**Calculated change in volume per atom, distance to the site's neighbours and maximum gap near the Fermi level for point defects in crystals that contain carbon**

Below are the change in volume per atom, distance to the site's neighbours and maximum gap near the Fermi level of 8 point defects in crystals that contain carbon, all calculated with r2SCAN using the unnamed code.

```
crystal   crystal structure                      defect  change in volume (%)  mean distance to neighbours (Å)  max. gap near the Fermi level (eV)
SiC                  P6_3mc                     12.5% O                   0.5                            1.858                                0.57
Al2CS                   R3m   P-doped, cell of 64 atoms                   1.3                            2.326                                1.15
Sc4C3                 I-43d  Cd-doped, cell of 28 atoms                   0.2                            2.329                                0.68
CuBC4N4               P-43m  Se-doped, cell of 40 atoms                   3.9                            1.683                                1.50
CaZnC2O6                R-3  Al-doped, cell of 40 atoms                   1.0                            1.760                                4.35
Na2CO3                 C2/m                       25% B                   1.1                            1.354                                4.38
Al4CO4               Cmc2_1                    6.25% Pb                   2.6                            2.276                                1.84
CaC2                   C2/m   N-doped, cell of 24 atoms                  -1.5                            1.179                                2.31
```

Where the distance to the site's neighbours is larger, the maximum gap near the Fermi level is mostly smaller. P-doped Al2CS does not follow this: its distance to the site's neighbours is larger than that of SiC with 12.5% O (2.326 Å against 1.858 Å), yet its maximum gap near the Fermi level is larger (1.15 eV against 0.57 eV). In this set, Cd-doped Sc4C3 has the largest distance to the site's neighbours and N-doped CaC2 the smallest distance to the site's neighbours, with values of 2.329 Å and 1.179 Å.